**Maximum atomic spin moments of crystals of space group Immm**

Computed with LDA (Quantum ESPRESSO): maximum atomic spin moments for 6 crystals of space group Immm. The crystal structures used here were relaxed with PBE first. Only the mean atomic mass is not a calculated value. It follows from the formula.

\begin{tabular}{lrr}
\hline
crystal & max. spin moment of an atom (μB) & mean atomic mass (u) \\
\hline
TiRu2GeO8 & 0.4 & 37.6 \\
CrMoB4 & 1.3 & 31.9 \\
Ti2CrN3 & 1.8 & 31.6 \\
Co2Rh & 1.8 & 73.6 \\
Mg4CoO5 & 2.5 & 23.6 \\
Zn4CoO5 & 2.5 & 40.0 \\
\hline
\end{tabular}

In this set, the mean atomic mass shows no clear trend with the maximum atomic spin moment.